The table below lists the defect formation energy and maximum shift of a host atom of 17 point defects in crystals that contain tungsten, calculated with r2SCAN in the unnamed code.

| crystal | crystal structure | defect | defect formation energy (eV) | max. shift of a host atom (Å) |
|---|---|---|---|---|
| WMoSi2Ge2 | Amm2 | W-on-Mo antisite, cell of 36 atoms | 0.59 | 0.007 |
| NbWCN | Pmm2 | C-on-N antisite, cell of 32 atoms | 1.25 | 0.010 |
| WMoB | P3m1 | B vacancy, cell of 26 atoms | 2.30 | 0.067 |
| V4W3 | I4/mmm | W vacancy (14-fold site), cell of 34 atoms | 3.66 | 0.072 |
| Nb5W2 | I4/mmm | W vacancy, cell of 34 atoms | 3.81 | 0.075 |
| Hf3W3C5 | Cm | W-on-Hf antisite (site 2 of 2), cell of 33 atoms | 2.64 | 0.081 |
| Ti3Al2W3C4 | P-3m1 | W vacancy (3-fold site), cell of 47 atoms | 2.47 | 0.089 |
| VWN2 | Imm2 | W vacancy, cell of 31 atoms | −0.15 | 0.091 |
| W2MoS6 | – | Mo-on-S antisite (next to 2 Mo and 1 W), sheet, cell of 27 atoms | 5.43 | 0.099 |
| TaNbW2 | P2/m | Nb vacancy, cell of 31 atoms | 3.79 | 0.118 |
| Al10WMo | P312 | Al vacancy (site 5 of 5), cell of 35 atoms | 2.25 | 0.139 |
| W3Mo5N8 | Cm | N vacancy (site 5 of 6), cell of 31 atoms | 2.22 | 0.156 |
| W4Si7Ge | Amm2 | Si vacancy (site 4 of 5), cell of 35 atoms | 2.54 | 0.174 |
| NbWSi2C4 | P3m1 | Si vacancy (site 1 of 2), cell of 31 atoms | 6.03 | 0.238 |
| WSiC2 | R3m | C-on-W antisite, cell of 28 atoms | 2.05 | 0.344 |
| WMo8 | I4/mmm | C interstitial, cell of 28 atoms | 1.74 | 0.355 |
| WSi2 | P6_222 | F interstitial, cell of 28 atoms | 2.80 | 0.490 |

- The largest maximum shift of a host atom in the table belongs to the F interstitial in WSi2 (0.490 Å), whereas the smallest maximum shift of a host atom is found for the W-on-Mo antisite in WMoSi2Ge2 (0.007 Å).
- Within this set, the maximum shift of a host atom shows no evident dependence on the defect formation energy.
- Averaged over the 5 crystals that contain silicon, the maximum shift of a host atom is 0.251 Å. The average for the other crystals is 0.113 Å.

Each defect is taken as neutral. The energies assume that atoms are exchanged with the pure elements.